### Calculated maximum atomic spin moment and maximum gap near the Fermi level of point defects in crystals that contain tin

In this section I turn to 6 point defects in crystals that contain tin. Their maximum atomic spin moment and maximum gap near the Fermi level, as listed below, come from calculations with HSE06 that I carried out in VASP. Before these calculations, I relaxed the structures with a different method, PBE.

| crystal | crystal structure | defect | max. spin moment of an atom (μB) | max. gap near the Fermi level (eV) |
|---|---|---|---|---|
| Cs2SnCl6 | Fm-3m | In-doped, cell of 36 atoms | 0.1 | 3.662 |
| Mg4GeSnO8 | P3m1 | Li-doped, cell of 28 atoms | 0.3 | 3.611 |
| SnO2 | – | 14.3% In, sheet | 0.1 | 3.534 |
| PtSn2Se2S4 | – | Sb-doped, sheet, cell of 27 atoms | 0.2 | 1.195 |
| SnSe2 | – | Sn vacancy, sheet, cell of 35 atoms | 0.4 | 1.099 |
| GeSn3O8 | Immm | far pair of P dopants, cell of 24 atoms | 0.4 | 0.386 |

Although the maximum gap near the Fermi level of In-doped Cs2SnCl6 (3.662 eV) is close to that of Li-doped Mg4GeSnO8 (3.611 eV), their maximum atomic spin moments differ markedly, at 0.1 μB and 0.3 μB. By and large, maximum gap near the Fermi level and maximum atomic spin moment run against each other in this table. Consider Li-doped Mg4GeSnO8 and SnO2 with 14.3% In. The maximum gap near the Fermi level is 3.611 eV for Li-doped Mg4GeSnO8 and 3.534 eV for SnO2 with 14.3% In, so Li-doped Mg4GeSnO8 has the larger maximum gap near the Fermi level. Its maximum atomic spin moment, however, is larger: 0.3 μB, as against 0.1 μB.